**Table: density of states near the Fermi level, density and mean nearest-neighbour distance for crystals of space group Cmcm**

Below are calculated density of states near the Fermi level, density and mean nearest-neighbour distance for 11 crystals of space group Cmcm. The method throughout is HSE06, and the code is the unnamed code. Unlike the other columns, the mean atomic mass is simply worked out from the formula.

```
crystal  DOS within 0.2 eV of the Fermi level (states/eV per atom)  mean atomic mass (u)  density (g/cm³)  mean nearest-neighbour distance (Å)
ZrPb2                                                         0.29                168.54            11.17                                 3.08
Ag2Au                                                         0.24                137.57            12.92                                 2.90
Ag2Sn                                                         0.23                111.48             9.08                                 2.91
ZrSn2                                                         0.28                109.55             7.97                                 2.96
Cu2Pt                                                         0.19                107.39            13.54                                 2.61
HfB                                                           0.32                 94.65            12.15                                 2.21
TaSi2                                                         0.32                 79.04             8.83                                 2.52
ZrGa2                                                         0.49                 76.89             6.96                                 2.75
VGa                                                           0.23                 60.33             7.22                                 2.54
TiCu2                                                         0.18                 58.32             7.29                                 2.57
TiB                                                           0.35                 29.34             4.67                                 2.08
```

There is a rough trend in the table: a larger mean nearest-neighbour distance mostly comes with a higher mean atomic mass. For TiCu2 and HfB the rule breaks down. The mean nearest-neighbour distance is 2.57 Å for TiCu2 and 2.21 Å for HfB, while the mean atomic mass is 58.32 u for TiCu2 and 94.65 u for HfB, so the mean atomic mass of TiCu2 is lower. A further exception comes from comparing ZrSn2 with Ag2Au. For mean nearest-neighbour distance, ZrSn2 reaches 2.96 Å and Ag2Au reaches 2.90 Å, so the mean nearest-neighbour distance of ZrSn2 is larger. Even so, the mean atomic mass of ZrSn2 (109.55 u) is lower than that of Ag2Au (137.57 u). No crystal in the table has a mean nearest-neighbour distance above that of ZrPb2 (3.08 Å) or below that of TiB (2.08 Å).